Results for crystals that contain sulfur: formation energy and density of states near the Fermi level

The table lists the formation energy and density of states near the Fermi level of 10 crystals that contain sulfur, calculated with PBEsol in VASP 6.6.1. Mean atomic masses come directly from the formulas, not from the calculations.

\begin{tabular}{lrrr}
\hline
crystal & mean atomic mass (u) & formation energy (eV/atom) & DOS within 0.2 eV of the Fermi level (states/eV per atom) \\
\hline
Ti2S2O (P-6m2) & 35.2 & -1.9233 & 0.9 \\
MgCu4S5 (I-4) & 43.9 & -0.4114 & 0.7 \\
La2NiSiS6 (P4/mmm) & 55.7 & -1.1953 & 0.3 \\
NbSbS4 (Cmmm) & 57.2 & -0.4763 & 0.3 \\
Zn5TeS4 (R-3m) & 58.3 & -0.4536 & 0.2 \\
PtRuS4 (Cmmm) & 70.7 & -0.2120 & 0.9 \\
ZnSnPbS3 (P3m1) & 81.2 & -0.4652 & 0.1 \\
TaInS2 (P-6m2) & 90.0 & -0.9397 & 0.3 \\
CuHgTeS (P3m1) & 105.9 & -0.0992 & 0.4 \\
Eu2TeS (P4/mmm) & 115.9 & -1.8643 & 2.1 \\
\hline
\end{tabular}

Knowing the formation energy of a crystal in this table says little about its density of states near the Fermi level. Eu2TeS has the highest density of states near the Fermi level, at 2.1 states/eV per atom. ZnSnPbS3 has the lowest, at 0.1 states/eV per atom.